### Table of density of states near the Fermi level, degree of spin polarisation near the Fermi level and maximum atomic spin moment for crystals that contain gallium

In the following table, 9 crystals that contain gallium are compared by their density of states near the Fermi level, degree of spin polarisation near the Fermi level and maximum atomic spin moment, as calculated with PBE in SIESTA. The geometries come from an earlier relaxation with PBEsol.

```
crystal       structure  DOS within 0.2 eV of the Fermi level (states/eV per atom)  degree of spin polarisation (%)  max. spin moment of an atom (μB)
CrGaF5             Immm                                                        0.2                           100.00                             3.711
GaFe2BiO6            R3                                                        0.5                            99.98                             3.645
MnGa2Hg2           Fmmm                                                        0.4                            61.47                             1.668
GaCo6PdN2        P4/mmm                                                        1.0                            58.90                             1.422
GaFe3        Cu3Au type                                                        0.4                            39.82                             2.358
MnGa              P2_13                                                        0.9                            22.68                             2.349
YGaFe3Bi          P-6m2                                                        0.7                            11.87                             2.264
Mn3Ga2Co3N2        Pmmm                                                        0.9                             3.77                             1.369
CrGaP             P-62m                                                        0.7                             1.50                             0.810
```

Values of the maximum atomic spin moment extend from 3.711 μB in the case of CrGaF5 to 0.810 μB in the case of CrGaP. Crystals with a higher degree of spin polarisation near the Fermi level generally have a larger maximum atomic spin moment as well. Against this tendency, the maximum atomic spin moment of MnGa2Hg2 is smaller than that of GaFe3, 1.668 μB as opposed to 2.358 μB, even though MnGa2Hg2 has the higher degree of spin polarisation near the Fermi level of the two (61.47 % as opposed to 39.82 %).